The table lists the density of states near the Fermi level and distance to the site's neighbours of 16 point defects in crystals that contain palladium, calculated with PBEsol in Quantum ESPRESSO.

```
crystal     crystal structure                                           defect  DOS within 0.4 eV of the Fermi level (states/eV per atom)  mean distance to neighbours (Å)
Ni3PdSi4                   Pm                                           25% In                                                       0.29                            2.644
NiPdSi2                Pmc2_1                                           25% Li                                                       0.28                            2.592
Co2PdPtSi2              P-4m2                                           25% Cu                                                       0.33                            2.364
Hf2Pd                  I4/mmm                                         5.56% Zr                                                       0.65                            3.117
PdPt3Si4                 Amm2                                         16.7% Co                                                       0.15                            2.390
PdSe2                    Pa-3                        I-doped, cell of 24 atoms                                                       0.55                            2.787
Ba2PdO3                  Immm                        P-doped, cell of 30 atoms                                                       0.32                            2.212
PdAs2                    Pa-3                       Au-doped, cell of 24 atoms                                                       0.26                            2.567
SrPd5                  P6/mmm                       Ba-doped, cell of 36 atoms                                                       0.85                            3.365
Pd2Si                   P-62m                                         11.1% Ga                                                       0.26                            2.520
CaPd2             cubic Laves                                         12.5% Hf                                                       0.56                            3.129
Ti3Pd5                 P4/mmm                       Sc-doped, cell of 32 atoms                                                       0.77                            2.921
PdPtSi2                Pmc2_1  25% As, +2.4% biaxial strain in the (010) plane                                                       0.33                            2.681
TiPd2                  I4/mmm                       Hf-doped, cell of 27 atoms                                                       0.64                            2.896
Pd4Pt2Si3                Amm2                                         8.33% Sb                                                       0.18                            2.619
Ta2PdS6                     –                                     25% W, sheet                                                       0.18                            2.447
```

The density of states near the Fermi level ranges from 0.15 states/eV per atom for PdPt3Si4 with 16.7% Co to 0.85 states/eV per atom for Ba-doped SrPd5. The table shows a tendency for the density of states near the Fermi level to increase along with the distance to the site's neighbours.

The tendency does not hold between Pd4Pt2Si3 with 8.33% Sb and Co2PdPtSi2 with 25% Cu: the distance to the site's neighbours is 2.619 Å for Pd4Pt2Si3 with 8.33% Sb and 2.364 Å for Co2PdPtSi2 with 25% Cu, but the density of states near the Fermi level is 0.18 states/eV per atom for Pd4Pt2Si3 with 8.33% Sb and 0.33 states/eV per atom for Co2PdPtSi2 with 25% Cu, so Pd4Pt2Si3 with 8.33% Sb has the lower density of states near the Fermi level. The 7 crystals that contain silicon have a mean density of states near the Fermi level of 0.26 states/eV per atom, the others a mean of 0.53 states/eV per atom.